### Crystals of space group Pnma: refractive index, formation energy and static permittivity

Here are 6 crystals of space group Pnma with their refractive index, formation energy and static permittivity. The values come from PBE calculations run in VASP.

```
crystal,long-wavelength refractive index,formation energy (eV/atom),static relative permittivity
ScAlO3,2.11,-3.262,20
YAlO3,2.03,-3.338,18
TiO2,2.09,-3.064,15
SrF2,1.54,-3.893,11
ZrO2,1.79,-3.342,8
Li2HIO,1.66,-1.508,5
```

ScAlO3 has the highest refractive index in the table at 2.11, and SrF2 the lowest at 1.54. Static permittivity and refractive index tend to move together here. The crystals with a higher static permittivity mostly show a higher refractive index. This does not hold for YAlO3 and TiO2, though: the static permittivity of YAlO3 is higher (18 compared with 15), yet its refractive index is lower than that of TiO2 (2.03 compared with 2.09).